# Maximum zone-centre phonon frequency without LO shift and lattice parameter a across crystals with the half-Heusler structure

For 8 crystals with the half-Heusler structure, the maximum zone-centre phonon frequency without LO shift and lattice parameter a given below were calculated at the PBE level using GPAW.

| crystal | max. phonon at Γ, no LO shift (cm⁻¹) | a (Å) |
|---|---|---|
| MoSO | 386.1 | 5.525 |
| CoMoSi | 320.5 | 5.551 |
| ZrCoP | 289.3 | 5.699 |
| ZrCoAs | 247.2 | 5.837 |
| ZrCoSb | 229.4 | 6.090 |
| NaAgO | 222.7 | 5.699 |
| MgCuSn | 217.6 | 6.243 |
| GaAgSi | 213.4 | 6.125 |

As a rule, though not without exception, the crystals with a larger lattice parameter a show a lower maximum zone-centre phonon frequency without LO shift. ZrCoAs and NaAgO run against this tendency. The lattice parameter a of ZrCoAs is larger (5.837 Å against 5.699 Å), yet its maximum zone-centre phonon frequency without LO shift is higher (247.2 cm⁻¹ against 222.7 cm⁻¹). In terms of lattice parameter a, MgCuSn (6.243 Å) and MoSO (5.525 Å) mark the two ends of the range.